Calculations with VASP 6.6.1 at the PBEsol level furnish the distance to the site's neighbours and density of states near the Fermi level of the 13 point defects in crystals that contain silicon collected in the following table.

```
crystal     crystal structure                      defect  mean distance to neighbours (Å)  DOS within 0.4 eV of the Fermi level (states/eV per atom)
MnSi                    P2_13                      25% Zn                             2.60                                                      0.792
Mn2CdSi                P4/mmm                    12.5% In                             2.68                                                      0.638
LaCuSi               P6_3/mmc  Ge-doped, cell of 24 atoms                             2.47                                                      0.596
Zr2TiNiSi4                 Pm                      25% Ga                             2.66                                                      0.548
ZrTi2PdSi4                 Pm                    12.5% Ge                             2.65                                                      0.482
TaSiC2                   P3m1                     5.56% P                             2.30                                                      0.333
TaWMo2Si8                Pmmm                    12.5% In                             2.77                                                      0.307
Ta2WSi6                  C222                    4.17% Sn                             2.89                                                      0.284
PdPtSi2                Pmc2_1                    6.25% Ge                             2.64                                                      0.258
TaSi2                  P6_222                    16.7% Ga                             2.86                                                      0.250
Si3Ge2Sn5                 R3m                    6.67% Tl                             2.71                                                      0.194
W3MoSi8                  Cmmm                    12.5% Ge                             2.65                                                      0.145
Si2GeC                     Cm                     12.5% N                             2.06                                                      0.124
```

As far as these crystals are concerned, the distance to the site's neighbours and the density of states near the Fermi level seem to vary independently. Consider Mn2CdSi with 12.5% In and W3MoSi8 with 12.5% Ge. Their distances to the site's neighbours are nearly equal, 2.68 Å against 2.65 Å, whereas their densities of states near the Fermi level, 0.638 states/eV per atom against 0.145 states/eV per atom, are not.